**Point defects in crystals that contain phosphorus and their gap between filled and empty levels and maximum atomic spin moment**

The table below lists gap between filled and empty levels and maximum atomic spin moment for 10 point defects in crystals that contain phosphorus. All values were calculated with PBEsol0 in VASP. I took structures that had already been relaxed with PBEsol.

| crystal | crystal structure | defect | gap between filled and empty levels (eV) | max. spin moment of an atom (μB) |
|---|---|---|---|---|
| In4SbAs2P | Pmm2 | Sb vacancy, cell of 31 atoms | 1.01 | 0.04 |
| Al6AsP5 | P3m1 | P vacancy (site 2 of 5), cell of 35 atoms | 0.00 | 0.07 |
| Al6InP7 | R3m | P vacancy (site 5 of 7), cell of 41 atoms | 0.00 | 0.09 |
| BaPS3 | P2_1/c | 25% Ge | 1.20 | 0.10 |
| GaAlP2 | P3m1 | P vacancy (site 6 of 6), cell of 35 atoms | 0.00 | 0.12 |
| Al2AsP | R3m | Al-on-As antisite, +1.2% biaxial strain in the (0001) plane, cell of 28 atoms | 1.22 | 0.17 |
| Na3AlP2 | Ibam | Si-doped, cell of 24 atoms | 1.40 | 0.20 |
| Ga3In2As3P2 | Cm | Ga vacancy (next to 2 As and 2 P), cell of 29 atoms | 0.56 | 0.21 |
| PH4F | P6_3mc | S-doped, cell of 36 atoms | 1.33 | 0.53 |
| Al3GaAs2P2 | Cm | Ti-doped, cell of 32 atoms | 2.36 | 0.85 |

Crystals with a larger gap between filled and empty levels mostly have a larger maximum atomic spin moment as well. It is a tendency, not a strict rule. Compare the Sb vacancy in In4SbAs2P with the P vacancy in GaAlP2. The Sb vacancy in In4SbAs2P has the larger gap between filled and empty levels of the two, 1.01 eV against 0.00 eV. Its maximum atomic spin moment is still smaller, 0.04 μB against 0.12 μB. Another exception is BaPS3 with 25% Ge compared with the Ga vacancy in Ga3In2As3P2. BaPS3 with 25% Ge has the larger gap between filled and empty levels, at 1.20 eV against 0.56 eV. Its maximum atomic spin moment is nonetheless smaller, at 0.10 μB against 0.21 μB for the Ga vacancy in Ga3In2As3P2.